Densities of states near the Fermi level for a set of crystals that contain hafnium

The table covers 12 crystals that contain hafnium. Their densities of states near the Fermi level were not measured but calculated, using LDA as implemented in Quantum ESPRESSO. Before these calculations, all structures were relaxed with r2SCAN. The column of mean atomic mass was derived from the chemical formula alone and was not calculated.

| crystal | structure | DOS within 0.2 eV of the Fermi level (states/eV per atom) | mean atomic mass (u) |
|---|---|---|---|
| Ca3Hf3Cd2C2 | P-4m2 | 0.876 | 90.45 |
| HfSiGe2 | P-4m2 | 0.486 | 87.96 |
| HfSi | Cmmm | 0.474 | 103.29 |
| Hf4Al3 | P6/mmm | 0.434 | 113.56 |
| Hf2NbVC4 | Pmmm | 0.401 | 68.61 |
| Hf3TiN4 | Cmmm | 0.357 | 79.92 |
| Hf3TiCN3 | P4mm | 0.319 | 79.67 |
| ZrHf3N4 | I4/mmm | 0.306 | 85.34 |
| HfTi3C2N2 | Pmmm | 0.293 | 46.77 |
| HfTiN2 | P-6m2 | 0.283 | 63.59 |
| HfTiCN | P4mm | 0.256 | 63.09 |
| ZrHfC2 | P4/mmm | 0.143 | 73.43 |

The density of states near the Fermi level ranged from 0.143 states/eV per atom for ZrHfC2 to 0.876 states/eV per atom for Ca3Hf3Cd2C2. A higher density of states near the Fermi level tended to go with a higher mean atomic mass in this table. Hf2NbVC4 and ZrHf3N4 did not fit this. The density of states near the Fermi level of Hf2NbVC4 was higher (0.401 states/eV per atom against 0.306 states/eV per atom), but its mean atomic mass, 68.61 u, was lower than the 85.34 u of ZrHf3N4. Of the crystals in the table, 6 contain nitrogen. Their mean density of states near the Fermi level was 0.302 states/eV per atom, against 0.469 states/eV per atom for the others.